Results for crystals that contain selenium: effective hole mass, band gap and effective electron mass

We calculated the effective hole mass, band gap and effective electron mass of 6 crystals that contain selenium with LDA as implemented in GPAW, and the values are collected in the table. Before the properties were calculated, each structure had been relaxed at the PBE level.

```
crystal              hole mass (mₑ)  band gap (eV)  electron mass (mₑ)
ZnBe3Se3S (R3m)               0.389          2.488               0.416
ZrSeS (I2_12_12_1)            1.275          1.654               0.968
Li4PbSe2I2 (P4/mmm)           0.961          0.758               0.275
Pb6TeSe4S (P-6m2)             0.357          0.754               0.236
ZnPbTeSe (P3m1)               0.481          0.557               0.315
Zn3CdSe2S2 (P3m1)             0.261          0.465               0.084
```

On the whole, the effective electron mass and the band gap rose together: crystals whose effective electron mass was larger mostly also had a larger band gap. An exception was ZrSeS, whose effective electron mass of 0.968 mₑ exceeded the 0.416 mₑ of ZnBe3Se3S, while its band gap of 1.654 eV was smaller than the 2.488 eV of ZnBe3Se3S. Averaged over the 3 crystals that contain lead, the band gap was 0.690 eV, whereas the average over the rest was 1.536 eV.

Calculations with LDA generally underestimate band gaps relative to measurement. Not all of the crystals considered here are known to be accessible in practice, since some exist only on paper, and calculations of this kind do not settle the question.